# Refractive index and minimum optical phonon frequency of crystals that contain phosphorus

With r2SCAN+D3(BJ)-ATM in the unnamed code, the refractive index and minimum optical phonon frequency were calculated for 8 crystals that contain phosphorus. The results are listed in the table. Unlike the other columns, the mean atomic mass is taken from the formula. No calculation is needed for it.

```
crystal    structure  long-wavelength refractive index  min. optical phonon at Γ (cm⁻¹)  mean atomic mass (u)
Al3AsP2         Imm2                              2.76                           118.51                 36.30
Al2AsP        Pmn2_1                              2.78                            96.96                 39.96
GaAlP2          P3m1                              2.88                            95.63                 39.66
Ca2PH3O6       P-62m                              1.73                            92.99                 17.51
Ga3AsP2         Imm2                              3.15                            91.64                 57.67
Al3AsP2         P3m1                              2.75                            83.14                 36.30
GaP         wurtzite                              3.02                            81.02                 50.35
MgCdSn2P4        I-4                              3.03                            71.44                 62.25
```

Of all entries, the refractive index of Ga3AsP2 is highest (3.15). That of Ca2PH3O6 is lowest (1.73). The refractive index and the mean atomic mass tend to rise together. A higher refractive index is mostly found with a higher mean atomic mass.

One exception is GaAlP2 compared with Al2AsP: GaAlP2 has the higher refractive index of the two (2.88 against 2.78), yet its mean atomic mass is lower (39.66 u against 39.96 u). A mean refractive index of 3.02 is obtained for the 3 crystals that contain gallium. The remaining crystals give 2.61.